### A table of crystals of three elements and their minimum optical phonon frequency and maximum zone-centre phonon frequency without LO shift

Below are calculated minimum optical phonon frequency and maximum zone-centre phonon frequency without LO shift for 12 crystals of three elements. The calculations used PET-OMAD-S and ran in UPET. Unlike the other values, the mean atomic mass is fixed by the formula alone.

```
crystal            min. optical phonon at Γ (cm⁻¹)  max. phonon at Γ, no LO shift (cm⁻¹)  mean atomic mass (u)
K2AuSb (Cmcm)                                   27                                181.47                  99.2
YSc3Sb4 (R-3m)                                  71                                231.10                  88.9
MgInAg2 (Heusler)                               80                                203.17                  88.7
MgZnCd2 (Heusler)                               89                                205.42                  78.6
TaNbB2 (P4/mmm)                                179                                619.21                  73.9
GaCu6Si (Pmm2)                                  99                                282.67                  59.9
Al2CuAg (Cm)                                   126                                329.38                  56.3
LiGaAs (P6_3/mmc)                               72                                380.40                  50.5
In2H2C (I-4m2)                                -295                               1321.56                  48.7
Zr3Ti5Si8 (Pmm2)                               -92                                394.62                  46.1
ScVSi2 (Pmn2_1)                                164                                437.46                  38.0
ZrSi3C4 (P3m1)                                 -73                                881.10                  27.9
```

In most cases, the crystal with the higher maximum zone-centre phonon frequency without LO shift has the lower mean atomic mass. TaNbB2 and LiGaAs go against the trend. The maximum zone-centre phonon frequency without LO shift is 619.21 cm⁻¹ for TaNbB2 and 380.40 cm⁻¹ for LiGaAs. But the mean atomic mass is 73.9 u for TaNbB2 and 50.5 u for LiGaAs, so it is higher for TaNbB2. At the top for maximum zone-centre phonon frequency without LO shift stands In2H2C, with 1321.56 cm⁻¹. At the bottom stands K2AuSb, with 181.47 cm⁻¹.

A minus sign in this table has a special meaning. It marks an imaginary phonon frequency. Such a frequency tells us the structure cannot stay stable as it is.